This entry collects degree of spin polarisation near the Fermi level, density of states near the Fermi level and net spin moment per atom for 7 crystals that contain zinc. The values come from revPBE calculations carried out in SIESTA. Structural relaxation was carried out separately, with PBE, before these values were calculated. The mean atomic mass column is derived from the formula, not from the calculations.

| crystal | structure | mean atomic mass (u) | degree of spin polarisation (%) | DOS within 0.2 eV of the Fermi level (states/eV per atom) | net moment per atom (μB) |
|---|---|---|---|---|---|
| Mn3Zn2Cr3C2 | P-4m2 | 48 | 0.57 | 0.82 | 1.22 |
| Mn3Zn2Cr3C2 | P4mm | 48 | 16.96 | 0.94 | 1.19 |
| Mn3ZnN | Pm-3m | 49 | 19.70 | 0.91 | 0.92 |
| ZnCo | P6/mmm | 62 | 42.77 | 0.67 | 0.65 |
| ZnFe3N | Pm-3m | 49 | 44.09 | 0.90 | 1.22 |
| ZnCo3N | Pm-3m | 51 | 46.55 | 0.89 | 0.62 |
| ZnCdFeNi | Pmm2 | 73 | 49.54 | 0.61 | 0.76 |

Mn3Zn2Cr3C2 (P4mm) has the highest density of states near the Fermi level in the table, at 0.94 states/eV per atom, while ZnCdFeNi has the lowest, at 0.61 states/eV per atom. The density of states near the Fermi level and the mean atomic mass tend to move in opposite directions across the table. The tendency does not hold for Mn3ZnN and Mn3Zn2Cr3C2 (P-4m2). Although Mn3ZnN has a higher mean atomic mass (49 u, against 48 u for Mn3Zn2Cr3C2 (P-4m2)), its density of states near the Fermi level of 0.91 states/eV per atom is higher than the 0.82 states/eV per atom of Mn3Zn2Cr3C2 (P-4m2). The 3 crystals that contain nitrogen have a mean density of states near the Fermi level of 0.90 states/eV per atom. For the remainder the mean is 0.76 states/eV per atom.

Some of the crystals here exist only on paper, and calculations of this sort cannot show which of them can be made.